Calculations with PBEsol in GPAW supply the maximum shift of a host atom and maximum gap near the Fermi level of 11 point defects in crystals that contain iodine, and the table collects the results.

| crystal | crystal structure | defect | max. shift of a host atom (Å) | max. gap near the Fermi level (eV) |
|---|---|---|---|---|
| Li2IBr | P3m1 | Li vacancy (next to 3 Br and 1 I), cell of 35 atoms | 0.15 | 4.236 |
| CsCaI2Br | Pmmm | I-on-Br antisite, cell of 30 atoms | 0.11 | 3.548 |
| BaIF | P4/nmm | F vacancy, cell of 23 atoms | 0.05 | 2.710 |
| BaI2 | P-62m | Ba vacancy (site 1 of 2), cell of 26 atoms | 0.28 | 2.707 |
| CsRbSnI6 | F-43m | Rb-on-Cs antisite, cell of 36 atoms | 0.02 | 1.881 |
| Na3Li3I2Cl4 | P2/m | Cl vacancy (site 2 of 2), cell of 23 atoms | 0.18 | 1.487 |
| Cu4I3Cl | P-43m | Cu vacancy, cell of 31 atoms | 0.16 | 1.089 |
| Cu4IBr3 | P-43m | Cu vacancy, cell of 31 atoms | 0.19 | 0.816 |
| BaSrPI | R3m | I interstitial, cell of 29 atoms | 3.77 | 0.657 |
| Cs2SnI5Br | I4mm | Sn vacancy, cell of 35 atoms | 1.79 | 0.611 |
| Cs2Ge2I3Br3 | Cm | Br vacancy (next to 1 Ge), cell of 29 atoms | 0.40 | 0.338 |

Of all the crystals in the table, the I interstitial in BaSrPI has the largest maximum shift of a host atom, at 3.77 Å, whereas the Rb-on-Cs antisite in CsRbSnI6 has the smallest maximum shift of a host atom, at 0.02 Å. On the whole, the maximum shift of a host atom and the maximum gap near the Fermi level move in opposite directions: where the maximum shift of a host atom is larger, the maximum gap near the Fermi level is mostly smaller, with some exceptions. Compare the Li vacancy in Li2IBr with the Rb-on-Cs antisite in CsRbSnI6: the Li vacancy in Li2IBr has the larger maximum shift of a host atom, 0.15 Å against 0.02 Å, while its maximum gap near the Fermi level of 4.236 eV is larger than the 1.881 eV of the Rb-on-Cs antisite in CsRbSnI6.